Films that contain molybdenum, calculated density of states near the Fermi level and work function

The table below lists the density of states near the Fermi level and work function of 15 films that contain molybdenum, calculated with optB86b-vdW in VASP 6.6.1. Before these calculations, the structures had been relaxed with PBEsol.

```
crystal          crystal structure                    film  DOS within 0.2 eV of the Fermi level (states/eV per atom)  work function (eV)
WMoSi2Ge2(100)                C2/m                   4.0 Å                                                      1.041               4.580
TaMo2(100)                    Fmmm                   9.5 Å                                                      1.031               4.184
CrMo(010)                     Cmmm                  10.7 Å                                                      0.971               4.758
WMo(010)                      Cmmm                   8.9 Å                                                      0.802               4.951
Nb2WMo2(0001)                 R-3m                  13.8 Å                                                      0.780               4.090
WMo2(001)                     Fmmm                  13.3 Å                                                      0.775               4.717
TiMoC(11-20)                  P3m1                   7.5 Å                                                      0.770               3.781
MoSi(001)                    P2_13                   4.8 Å                                                      0.685               4.768
In2WMoAs2(010)                C2/m                   8.3 Å                                                      0.640               4.302
Nb3Mo2N5(11-20)                  –  7 Å, Mo at the surface                                                      0.589               4.759
TiMoSi2Ge2(100)                 C2                   8.4 Å                                                      0.562               4.538
Fe2MoB4(001)                  Immm                  12.5 Å                                                      0.523               4.848
MoGe2(001)                    Pnma                   8.5 Å                                                      0.502               4.186
TaMoN2(10-10)                P-3m1                   9.9 Å                                                      0.414               4.459
WMoSi4(010)                   Cmmm                  11.7 Å                                                      0.386               4.622
```

The work function ranges from 3.781 eV for TiMoC(11-20) to 4.951 eV for WMo(010). In this table, the work function and the density of states near the Fermi level show no clear relation. Although the work function of CrMo(010) (4.758 eV) is close to that of MoSi(001) (4.768 eV), their density of states near the Fermi level differs clearly, 0.971 states/eV per atom for CrMo(010) and 0.685 states/eV per atom for MoSi(001).